Calculated band gaps, crystals of space group Cmmm that contain oxygen

The table covers 18 crystals of space group Cmmm that contain oxygen. Their band gaps were not measured but calculated, using HSEsol as implemented in VASP 6.6.1. The crystal structures had been relaxed with PBE before these calculations. The mean atomic mass was worked out from the formula and was not part of the computed results. Calculations of this kind do not show whether a crystal can be made, and some of the crystals here exist only on paper.

```
crystal,band gap (eV),mean atomic mass (u)
ZrSiO4,2.954,31
ZrHfO4,5.210,56
GeSnO4,2.422,43
ZrSnO4,3.652,46
La2ScTaO7,4.175,56
TiSiO4,2.538,23
Y2ScTaO7,4.588,47
NaLaHf2O6,4.314,61
HfSnO4,3.742,60
Na6CuAuO4,2.959,39
HfSiO4,3.391,45
NaLaTi2O6,2.982,35
HfTi3O8,3.340,38
TiSnO4,3.195,38
Na6AgAuO4,3.000,42
ScTaAl2O7,3.543,36
ScNbN2O,2.157,36
NaLaZr2O6,4.027,44
```

A higher mean atomic mass tended to go with a larger band gap in this table. An example that did not follow was GeSnO4 against ScTaAl2O7. The mean atomic mass was 43 u for GeSnO4 and 36 u for ScTaAl2O7, yet the band gap of GeSnO4 (2.422 eV) was smaller than that of ScTaAl2O7 (3.543 eV).